For 11 crystals of space group R3m, the volume per atom, density and density of states near the Fermi level were calculated with PBE using VASP, and the results are collected in the table below. The mean atomic mass is determined by the formula and does not depend on the calculations.

```
crystal     volume per atom (Å³)  density (g/cm³)  mean atomic mass (u)  DOS within 0.2 eV of the Fermi level (states/eV per atom)
TaVMo2C4                   10.31             9.50                  59.0                                                      0.510
TaNbSiC                    14.22             9.16                  78.5                                                      0.684
Co2Cu2Ag                   12.88             9.10                  70.6                                                      0.928
ZrNbCN                     11.78             7.41                  52.5                                                      0.339
FeAgSeO                    15.16             7.08                  64.7                                                      0.921
Al2NiAg                    15.07             6.07                  55.1                                                      0.496
MgIrP2                     21.00             5.51                  69.6                                                      0.495
Ga2In2As3N                 23.10             5.46                  76.0                                                      0.098
Zn2CuGeO4                  12.69             5.41                  41.4                                                      0.352
NbAlSiC                    13.38             4.96                  40.0                                                      0.291
B2AsN                       9.93             4.62                  27.6                                                      0.039
```

The density of states near the Fermi level ranges from 0.039 states/eV per atom for B2AsN to 0.928 states/eV per atom for Co2Cu2Ag. As the density becomes higher, the density of states near the Fermi level mostly becomes higher too, with some exceptions. TaVMo2C4 and Co2Cu2Ag go against this tendency. The density is higher for TaVMo2C4 (9.50 g/cm³) than for Co2Cu2Ag (9.10 g/cm³), whereas the density of states near the Fermi level of TaVMo2C4, 0.510 states/eV per atom, is lower than that of Co2Cu2Ag, 0.928 states/eV per atom. With a density of 5.51 g/cm³, MgIrP2 is very close to Ga2In2As3N (5.46 g/cm³), but the density of states near the Fermi level differs markedly between the two (0.495 states/eV per atom against 0.098 states/eV per atom). The mean density of states near the Fermi level is 0.782 states/eV per atom among the 3 crystals that contain silver and 0.351 states/eV per atom among the remainder.